Calculations with PW91 in FLEUR gave the Fermi velocity and density of states near the Fermi level of the 7 crystals of the Cu3Au type that contain platinum shown below. The structures used here are those obtained by relaxation with PBE. The mean atomic mass follows directly from each formula and is not a calculated quantity.

| crystal | mean atomic mass (u) | mean Fermi velocity (×10⁵ m/s) | DOS within 0.2 eV of the Fermi level (states/eV per atom) |
|---|---|---|---|
| Ni3Pt | 92.79 | 2.5 | 1.62 |
| FePt3 | 160.27 | 3.0 | 1.08 |
| MnPt3 | 160.04 | 3.9 | 0.81 |
| InPt3 | 175.01 | 3.9 | 0.78 |
| Ag3Pt | 129.67 | 8.9 | 0.32 |
| Pt3Sn | 175.99 | 3.0 | 0.29 |
| Pt3Pb | 198.11 | 2.9 | 0.28 |

The mean atomic mass and the density of states near the Fermi level broadly move in opposite directions across the table. An exception is FePt3. With a higher mean atomic mass than Ag3Pt (160.27 u and 129.67 u), it has the higher density of states near the Fermi level (1.08 states/eV per atom and 0.32 states/eV per atom).